# Maximum gap near the Fermi level and maximum shift of a host atom calculated for point defects in crystals that contain tellurium

The following table gathers 16 point defects in crystals that contain tellurium. For each of them, the maximum gap near the Fermi level and maximum shift of a host atom were obtained by calculation with r2SCAN in VASP 6.6.1.

| crystal | crystal structure | defect | max. gap near the Fermi level (eV) | max. shift of a host atom (Å) |
|---|---|---|---|---|
| ZnCdTe2 | P3m1 | Zn vacancy, cell of 35 atoms | 1.4 | 0.3 |
| PbTe | rock salt | Te interstitial, cell of 33 atoms | 0.6 | 1.3 |
| MgZn2Te3 | Imm2 | Mg vacancy, cell of 29 atoms | 2.1 | 0.3 |
| Cd5Te4Se | R3m | Te vacancy (site 3 of 4), cell of 29 atoms | 0.9 | 0.9 |
| Ge4SnTe3Se2 | Cm | Ge-on-Se antisite (site 2 of 2), cell of 30 atoms | 0.3 | 0.2 |
| Mg4TeSe2S | Cm | Li interstitial, cell of 33 atoms | 2.6 | 0.2 |
| MgHgTe2 | R3m | Te-on-Hg antisite, cell of 28 atoms | 1.0 | 0.3 |
| Ge2TeSe | Cm | Te-on-Se antisite (site 2 of 3), cell of 36 atoms | 0.4 | 0.1 |
| CdPbTeSe | R3m | Li interstitial, cell of 29 atoms | 0.4 | 0.2 |
| Cd4TeSeS2 | Pm | Se-on-Te antisite, cell of 32 atoms | 0.8 | 0.1 |
| LiMn2InTe4 | I-42m | Mn vacancy, cell of 31 atoms | 1.1 | 0.1 |
| Zn6TeSe3S2 | Pm | Zn vacancy (site 1 of 6), cell of 23 atoms | 1.6 | 0.2 |
| Ge7Te6Se | R3 | Ge-on-Te antisite (site 2 of 2), cell of 28 atoms | 0.4 | 0.3 |
| MgPbTeSe | R3m | Te vacancy, cell of 27 atoms | 0.8 | 0.4 |
| Ge4Te3S | Pm | Ge vacancy (next to 2 S and 2 Te), cell of 31 atoms | 0.6 | 0.9 |
| Cu3TeS3Cl | R3m | Cl vacancy, cell of 31 atoms | 0.7 | 0.3 |

Between the maximum gap near the Fermi level and the maximum shift of a host atom no clear relation can be seen in this table. Among the 3 crystals that contain zinc, the mean maximum gap near the Fermi level is 1.7 eV. The remaining crystals have a mean of 0.8 eV. The maximum gap near the Fermi level spans a range from 0.3 eV for the Ge-on-Se antisite in Ge4SnTe3Se2 up to 2.6 eV for the Li interstitial in Mg4TeSe2S.